## Crystals of space group P3m1: Young's modulus, elastic constant C33 and elastic constant C13

The table lists Young's modulus, elastic constant C33 and elastic constant C13 for 8 crystals of space group P3m1, calculated with MACE-MPA-0 in MACE.

| crystal | Young's modulus (GPa) | C33 (GPa) | C13 (GPa) |
|---|---|---|---|
| MgHg3S3O | 35 | 89.09 | 44.62 |
| GaIn2As3 | 58 | 99.23 | 30.97 |
| AlIn5Ni3 | 87 | 116.67 | 52.06 |
| Si3GeSn2 | 70 | 124.36 | 46.64 |
| Ta4SnPbC4 | 65 | 186.40 | 74.71 |
| CoCuPt | 195 | 305.94 | 109.92 |
| VSi3C4 | 265 | 383.12 | 103.87 |
| TiVCN | 372 | 492.85 | 158.96 |

The highest Young's modulus in the table belongs to TiVCN (372 GPa), the lowest to MgHg3S3O (35 GPa). The table shows a tendency for elastic constant C33 to follow Young's modulus. Crystals with a higher Young's modulus mostly have a higher elastic constant C33. AlIn5Ni3 and Ta4SnPbC4 break the pattern. Young's modulus: 87 GPa for AlIn5Ni3, 65 GPa for Ta4SnPbC4. Elastic constant C33: 116.67 GPa for AlIn5Ni3, 186.40 GPa for Ta4SnPbC4, so the elastic constant C33 of AlIn5Ni3 is lower. Averaged over the 3 crystals that contain carbon, Young's modulus is 234 GPa. Over the remaining crystals it is 89 GPa.